Computed work function, density of states near the Fermi level and mean nearest-neighbour distance for a set of films that contain tantalum

The table below collects the work function, density of states near the Fermi level and mean nearest-neighbour distance of 15 films that contain tantalum, all of which were calculated with PBEsol in the unnamed code.

```
crystal             crystal structure                    film  work function (eV)  DOS within 0.2 eV of the Fermi level (states/eV per atom)  mean nearest-neighbour distance (Å)
TaNbAsP(010)                     Imm2                  10.2 Å                 4.7                                                      0.542                                 2.51
TaSiGe(0001)                        –  9 Å, Si at the surface                 4.4                                                      0.640                                 2.58
TaWSi4(010)                      Cmmm                  12.0 Å                 4.3                                                      0.415                                 2.56
Ta6Nb(11-20)                      R-3                  12.3 Å                 4.3                                                      1.387                                 2.73
Ta8Au(001)                     I4/mmm                   6.8 Å                 4.1                                                      1.138                                 2.75
TaWC(11-20)                      P3m1                   9.2 Å                 4.1                                                      0.667                                 2.10
TiTaCN(11-20)                     R3m                   6.1 Å                 3.9                                                      0.412                                 2.05
TaMoN(110)                     P4/nmm                   6.5 Å                 3.9                                                      0.548                                 2.12
Ta2N(10-11)                     P-31m                  13.4 Å                 3.7                                                      0.536                                 2.10
HfTa2C3(001)                   I4/mmm                  13.5 Å                 3.7                                                      0.326                                 2.19
ZrTaC2(010)                      C2/m                   8.0 Å                 3.7                                                      0.359                                 2.17
TaMoCN(11-20)                   P-6m2                   9.0 Å                 3.6                                                      0.514                                 2.05
Ta2NbSi2Ge2C2(001)                  –  13 Å, C at the surface                 3.5                                                      0.420                                 2.16
Ta4V2C3(10-10)                      –   8 Å, V at the surface                 3.4                                                      0.731                                 2.09
Ta4N5(001)                       I4/m                   6.4 Å                 2.9                                                      0.332                                 2.05
```

The mean nearest-neighbour distance and the work function broadly move together in this set, so that crystals with a larger mean nearest-neighbour distance mostly show a larger work function as well. An exception can be seen in Ta2NbSi2Ge2C2(001) compared with TiTaCN(11-20), since Ta2NbSi2Ge2C2(001) has a larger mean nearest-neighbour distance (2.16 Å as opposed to 2.05 Å) but a smaller work function (3.5 eV as opposed to 3.9 eV). Another case runs against the trend. Although the mean nearest-neighbour distance of HfTa2C3(001) is larger than that of TaWC(11-20) (2.19 Å versus 2.10 Å), the work function of HfTa2C3(001) is smaller, at 3.7 eV compared with 4.1 eV.